This table holds calculated values of the longitudinal speed of sound, volume per atom and phonon-limited resistivity at 300 K for 11 crystals of space group P-6m2. All calculations used PBEsol and were run in the unnamed code.

| crystal | longitudinal speed of sound (km/s) | volume per atom (Å³) | resistivity from phonons at 300 K (μΩ cm) |
|---|---|---|---|
| Zr2TiNbN4 | 8.196 | 10.80 | 41 |
| Nb4AlSiN2 | 6.982 | 13.49 | 59 |
| CuRh3 | 5.794 | 13.14 | 13 |
| TiMo2CN2 | 9.174 | 9.81 | 27 |
| TaMo3N4 | 8.005 | 10.02 | 33 |
| TiCo6Mo | 6.988 | 11.02 | 13 |
| ZrNb2MoN4 | 8.073 | 10.57 | 51 |
| InAg6Sn | 3.773 | 17.96 | 8 |
| In2Ni3Pd | 4.665 | 15.83 | 50 |
| ZrTaNb2N4 | 7.708 | 10.72 | 24 |
| TiMo3N4 | 8.866 | 9.71 | 36 |

The volume per atom ranges from 9.71 Å³ for TiMo3N4 to 17.96 Å³ for InAg6Sn. In most cases, the crystal with the higher longitudinal speed of sound has the smaller volume per atom.

An example that does not fit is Zr2TiNbN4, whose longitudinal speed of sound (8.196 km/s) is higher than that of TaMo3N4 (8.005 km/s), although its volume per atom (10.80 Å³) is larger than that of TaMo3N4 (10.02 Å³). The 7 crystals that contain nitrogen have a mean volume per atom of 10.73 Å³, the others one of 14.49 Å³.